# Calculated minimum direct gaps for crystals of space group C2/c

We calculated the minimum direct gaps of 8 crystals of space group C2/c with mBJ, using VASP 6.6.1, and collect the values below. Before these calculations, all structures were relaxed with a different method, PBEsol. The mean atomic mass is not a result of the calculations. It follows directly from the formula.

<table>
<tr><th>crystal</th><th>mean atomic mass (u)</th><th>minimum direct gap (eV)</th></tr>
<tr><td>SbSe2</td><td>93.23</td><td>0.526</td></tr>
<tr><td>FeAs4</td><td>71.11</td><td>0.967</td></tr>
<tr><td>Ta2O5</td><td>63.13</td><td>4.569</td></tr>
<tr><td>SbS2</td><td>61.96</td><td>0.917</td></tr>
<tr><td>SbO2</td><td>51.25</td><td>3.044</td></tr>
<tr><td>Nb2O5</td><td>37.97</td><td>3.451</td></tr>
<tr><td>MgSiO3</td><td>20.08</td><td>7.099</td></tr>
<tr><td>Li2CO3</td><td>12.31</td><td>7.636</td></tr>
</table>

Of all entries, Li2CO3 has the largest minimum direct gap, 7.636 eV, and SbSe2 the smallest, 0.526 eV. Crystals with a higher mean atomic mass mostly have a smaller minimum direct gap. An exception appears between Ta2O5 (mean atomic mass 63.13 u, minimum direct gap 4.569 eV) and SbO2 (mean atomic mass 51.25 u, minimum direct gap 3.044 eV). The mean atomic mass is higher for Ta2O5, but its minimum direct gap is larger. Each step in SbO2 3.044 eV, SbS2 0.917 eV, SbSe2 0.526 eV takes one element one period further down its group, and each step lowers the minimum direct gap. A similar mean atomic mass does not guarantee a similar minimum direct gap. Ta2O5 and SbS2 have mean atomic masses of 63.13 u and 61.96 u but minimum direct gaps of 4.569 eV and 0.917 eV.